For 14 crystals that contain titanium, densities of states near the Fermi level were calculated with WC using FLEUR MaX-R8.1 and are tabulated below. Structures were relaxed beforehand with r2SCAN. The mean atomic mass requires no calculation, only the formula.

\begin{tabular}{lrrr}
\hline
crystal & structure & DOS within 0.2 eV of the Fermi level (states/eV per atom) & mean atomic mass (u) \\
\hline
TiNbN2 & P4/mmm & 0.48 & 42 \\
TiS2 & I4\_1/amd & 0.17 & 37 \\
TiAu4 & I4/m & 0.70 & 167 \\
TiIr7 & Fm-3m & 0.63 & 174 \\
Ti3Pd2 & I4/mmm & 1.19 & 71 \\
Ba2TiNbO6 & Fm-3m & 0.22 & 51 \\
HfTi5Sn4 & P4/m & 0.93 & 89 \\
TiPtSi4 & Amm2 & 0.51 & 59 \\
HfTiCN & P4/mmm & 0.31 & 63 \\
Ti2PtSi2 & P4/mbm & 0.63 & 69 \\
TiPt3Si4 & Pm & 0.56 & 93 \\
ZrTiSi & P4/nmm & 0.88 & 56 \\
Sc2TiN3 & P-3m1 & 0.23 & 30 \\
ZrHfTi2Si4 & Pmmm & 0.56 & 60 \\
\hline
\end{tabular}

- Density of states near the Fermi level and mean atomic mass tend to rise together.
- Compared with TiPt3Si4, ZrTiSi has the higher density of states near the Fermi level (0.88 states/eV per atom against 0.56 states/eV per atom), yet its mean atomic mass of 56 u is lower than the 93 u of TiPt3Si4.
- Another exception: Ti3Pd2 exceeds TiIr7 in density of states near the Fermi level (1.19 states/eV per atom against 0.63 states/eV per atom), while its mean atomic mass of 71 u is lower than the 174 u of TiIr7.
- Of all entries, Ti3Pd2 has the highest density of states near the Fermi level and TiS2 the lowest density of states near the Fermi level, at 1.19 states/eV per atom and 0.17 states/eV per atom.